The table lists the distance to the site's neighbours and change in volume per atom of 16 point defects in crystals that contain manganese, calculated with PBE in the unnamed plane-wave code.

```
crystal     crystal structure                                                               defect  mean distance to neighbours (Å)  change in volume (%)
CaMnF4                 I4/mcm                                           Ba-doped, cell of 24 atoms                             2.66                   8.1
Ba2MnO3                  C2/c                                           Ga-doped, cell of 24 atoms                             1.89                  -0.6
Mn3Co3Sn2                Amm2                                                             16.7% Ti                             2.75                   2.6
Mn3SnN                   R-3m                                            O-doped, cell of 30 atoms                             2.05                   1.4
Mn3O4                I4_1/amd                                            B-doped, cell of 28 atoms                             2.02                  -3.4
MgMnTe2                 P-4m2                                           Fe-doped, cell of 32 atoms                             2.66                  -0.6
Mn2P                    P-62m                                            B-doped, cell of 27 atoms                             2.29                  -2.0
MnO                      R-3m  F-doped, +4.5% biaxial strain in the (0001) plane, cell of 32 atoms                             2.38                   0.8
MnAu2                  I4/mmm                                           Ga-doped, cell of 27 atoms                             2.82                   0.2
Mn3Fe3Ge2                Amm2                                                             16.7% Co                             2.56                  -0.2
MnCdTe2                  Cmmm                                           Bi-doped, cell of 32 atoms                             3.03                   0.3
V2Mn2O7                  C2/m                                           Fe-doped, cell of 33 atoms                             2.10                  -0.6
MnFe2Ni9                 Cmmm                                           Cu-doped, cell of 24 atoms                             2.53                   0.4
MnP4                      P-1                                           Pb-doped, cell of 30 atoms                             2.51                   4.0
Mn3NiTe4                 P2/m                                                             6.25% Sb                             2.76                  -0.7
Mn3Ni3AsP2                P-6                                           Cu-doped, cell of 27 atoms                             2.34                   0.5
```

Values of the distance to the site's neighbours range from 1.89 Å for Ga-doped Ba2MnO3 to 3.03 Å for Bi-doped MnCdTe2. No consistent tendency linking the distance to the site's neighbours to the change in volume per atom is observed in the table.